**Table of work function, mean nearest-neighbour distance and surface energy: films that contain tungsten**

For 10 films that contain tungsten, work function, mean nearest-neighbour distance and surface energy were calculated with r2SCAN, using the unnamed code. The table gives the results.

| crystal | crystal structure | film | work function (eV) | mean nearest-neighbour distance (Å) | surface energy (J/m²) |
|---|---|---|---|---|---|
| NbW2Mo3(100) | C2/m | 19.0 Å | 4.08 | 2.6929 | 3.91 |
| Ir3W(10-10) | P6_3/mmc | 4.8 Å | 5.01 | 2.6291 | 3.11 |
| Ta5W4Mo(110) | P4/mmm | 9.1 Å | 4.81 | 2.7388 | 3.03 |
| TiW2(010) | Cmmm | 13.5 Å | 4.63 | 2.6790 | 2.87 |
| Al5W(10-10) | P6_322 | 8.5 Å | 4.22 | 2.6537 | 2.22 |
| WMo2Si6(001) | C222 | 13.2 Å | 4.14 | 2.5051 | 2.06 |
| NbWSi2C4(11-20) | P3m1 | 6.3 Å | 4.25 | 1.8858 | 1.96 |
| WGe2(101) | I4/mmm | 6.1 Å | 4.91 | 2.6375 | 1.67 |
| WMoN2(11-20) | P3m1 | 8.8 Å | 4.12 | 1.9838 | 1.29 |
| TiWO4(010) | Cmmm | 10.3 Å | 4.55 | 1.9309 | 1.02 |

As a rule, where the surface energy is higher, the mean nearest-neighbour distance is larger too. Ir3W(10-10) and TiW2(010) go against this. Ir3W(10-10) has the higher surface energy (3.11 J/m² against 2.87 J/m²), yet its mean nearest-neighbour distance is smaller: 2.6291 Å against 2.6790 Å.